# Calculated work function and density of states near the Fermi level of films that contain tantalum

For 14 films that contain tantalum we ran HSE06 calculations in the unnamed plane-wave code. The table shows the resulting work function and density of states near the Fermi level. We did not relax the structures with the same method. They had already been relaxed with r2SCAN.

```
crystal        crystal structure    film  work function (eV)  DOS within 0.2 eV of the Fermi level (states/eV per atom)
Ta6V7(10-11)                R-3m   4.3 Å                 4.1                                                        0.9
TaMoN(101)                P4/nmm   8.6 Å                 4.6                                                        0.3
TiTa2Si2(100)             P4/mbm   6.6 Å                 4.2                                                        0.6
Ta2N(11-20)                P-31m   7.9 Å                 3.9                                                        0.4
Ta5RuW4(110)              P4/mmm   6.8 Å                 4.9                                                        0.8
Ta4W(100)                   I4/m   3.6 Å                 4.1                                                        1.1
Ti2TaBi(110)              P4/mmm   9.8 Å                 4.2                                                        0.6
Ta8Co(110)                I4/mmm   6.8 Å                 5.0                                                        0.8
TaAlCo2(110)             Heusler   4.2 Å                 4.8                                                        0.2
Ta8Pt(100)                I4/mmm   4.8 Å                 3.7                                                        0.7
Hf2TaSi2(100)             P4/mbm  16.9 Å                 4.0                                                        0.4
Mg2TaPt3(110)             P4/mmm   8.1 Å                 4.4                                                        0.5
Ta5W4Mo(101)              P4/mmm  12.6 Å                 4.0                                                        0.6
Y4TaN5(110)                   I4  15.8 Å                 2.6                                                        0.3
```

The highest density of states near the Fermi level in the table belongs to Ta4W(100) (1.1 states/eV per atom). The lowest density of states near the Fermi level belongs to TaAlCo2(110) (0.2 states/eV per atom). Knowing the density of states near the Fermi level of one of these crystals tells you little about its work function.